Electron affinity, ionisation energy and band gap for a set of films that contain oxygen

Here you will find 11 films that contain oxygen, each with its electron affinity, ionisation energy and band gap. None of these values are measured. They come from PBE+D3(BJ) calculations run in GPAW. The atomic positions and cell shapes were taken from a prior relaxation with PBEsol.

```
crystal             crystal structure                     film  electron affinity (eV)  ionisation energy (eV)  band gap (eV)
GeO2(100)                      rutile                   11.1 Å                    6.21                     8.1           1.93
GeSnO4(010)                      Cmmm                    6.6 Å                    6.18                     7.5           1.32
SnO2(100)                      rutile                    4.8 Å                    5.97                     7.8           1.82
InAgGe2O6(11-20)                  R-3                   10.4 Å                    5.60                     6.9           1.26
SiGeO4(010)                      Cmmm                    6.1 Å                    5.38                     7.9           2.55
SrBiSbO6(11-20)                  P312                    5.4 Å                    5.11                     6.4           1.31
Mg10Zn3Sn2O15(100)                  –  13 Å, Sn at the surface                    4.22                     5.2           0.93
MgPbO2(100)                    P4/nmm                    8.0 Å                    3.04                     4.8           1.79
Li3AlGa2O6(010)                  C2/m                    8.6 Å                    3.03                     5.7           2.70
Al2O3(0001)                      R-3c                   13.0 Å                    1.67                     6.6           4.92
SrCaO2(11-20)                   P-6m2                    3.4 Å                    1.14                     1.7           0.60
```

The electron affinity ranges from 1.14 eV for SrCaO2(11-20) to 6.21 eV for GeO2(100). As a rule, the ionisation energy is higher where the electron affinity is larger. This is a tendency, not a strict law.

Compare Mg10Zn3Sn2O15(100) with Al2O3(0001). Although Mg10Zn3Sn2O15(100) has the larger electron affinity (4.22 eV, against 1.67 eV), its ionisation energy of 5.2 eV is lower than the 6.6 eV of Al2O3(0001). If you separate the 4 crystals that contain germanium from the others, their mean electron affinity is 5.84 eV, against 3.45 eV for the remainder.